Below are 17 mercury vacancies. Their outward shift of the neighbours, defect formation energy and maximum shift of a host atom come from PBEsol calculations carried out in VASP.

\begin{tabular}{lrrrrr}
\hline
crystal & crystal structure & defect & mean outward shift of neighbours (Å) & defect formation energy (eV) & max. shift of a host atom (Å) \\
\hline
Zn4Hg2SeS5 & R3m & Hg vacancy (next to 3 S and 1 Se), cell of 35 atoms & -0.3 & 2.06 & 0.329 \\
VGaHg4O8 & F222 & Hg vacancy (site 1 of 2), cell of 27 atoms & 0.1 & 3.08 & 0.294 \\
HgCdTe2 & R3m & Hg vacancy, cell of 27 atoms & -0.3 & 1.79 & 0.296 \\
HgSe & P3\_121 & Hg vacancy, cell of 23 atoms & 0.1 & 1.58 & 0.310 \\
ZnHgO2 & R3m & Hg vacancy, cell of 27 atoms & 0.0 & 2.72 & 0.250 \\
ZnHgS2 & R3m & Hg vacancy, cell of 27 atoms & -0.3 & 2.20 & 0.342 \\
Mg2CdHgTe4 & Cm & Hg vacancy, cell of 31 atoms & -0.3 & 2.27 & 0.328 \\
Hg6Te3Se2S & P3m1 & Hg vacancy (site 6 of 6), cell of 35 atoms & -0.2 & 1.51 & 0.351 \\
CdHgS2 & P3m1 & Hg vacancy (site 2 of 3), cell of 35 atoms & -0.1 & 2.59 & 0.194 \\
LaHg2 & P6/mmm & Hg vacancy, cell of 35 atoms & -0.2 & 1.43 & 0.161 \\
Zn3Hg3TeSe5 & P3m1 & Hg vacancy (next to 1 Se and 3 Te), cell of 35 atoms & -0.4 & 0.31 & 0.465 \\
Cd3HgTe4 & Pm & Hg vacancy, cell of 31 atoms & -0.3 & 1.87 & 0.312 \\
Hg2SeS & P3m1 & Hg vacancy (next to 1 S and 3 Se), cell of 35 atoms & -0.3 & 1.92 & 0.332 \\
ZnCdHgTe3 & P3m1 & Hg vacancy, cell of 23 atoms & -0.3 & 1.47 & 0.306 \\
Mg3Zn3CdHg5S12 & P31m & Hg vacancy (site 2 of 3), cell of 23 atoms & -0.2 & 2.72 & 0.256 \\
Zn3Hg2Se3S2 & R3m & Hg vacancy (next to 1 S and 3 Se), cell of 29 atoms & -0.4 & 1.40 & 0.425 \\
CdHg5Te6 & P31m & Hg vacancy (site 1 of 2), cell of 35 atoms & -0.3 & 1.53 & 0.318 \\
\hline
\end{tabular}

Of all entries, the Hg vacancy in Zn3Hg3TeSe5 has the largest maximum shift of a host atom (0.465 Å) and the Hg vacancy in LaHg2 has the smallest (0.161 Å). Comparing any two crystals, the one with the larger outward shift of the neighbours usually has the smaller maximum shift of a host atom. The Hg vacancy in Hg6Te3Se2S and the Hg vacancy in HgCdTe2 go against this tendency: the Hg vacancy in Hg6Te3Se2S has the larger outward shift of the neighbours (-0.2 Å against -0.3 Å), yet its maximum shift of a host atom, 0.351 Å, is larger than that of the Hg vacancy in HgCdTe2, 0.296 Å. The Hg vacancy in HgSe and the Hg vacancy in LaHg2 also do not follow the rule. Judged by outward shift of the neighbours, the Hg vacancy in HgSe ranks above the Hg vacancy in LaHg2 (0.1 Å against -0.2 Å), whereas its maximum shift of a host atom is larger than that of the Hg vacancy in LaHg2, at 0.310 Å compared with 0.161 Å. The 6 crystals that contain selenium have a mean maximum shift of a host atom of 0.369 Å, the others one of 0.278 Å. The defects are neutral, and their energies refer to atoms exchanged with the pure elements.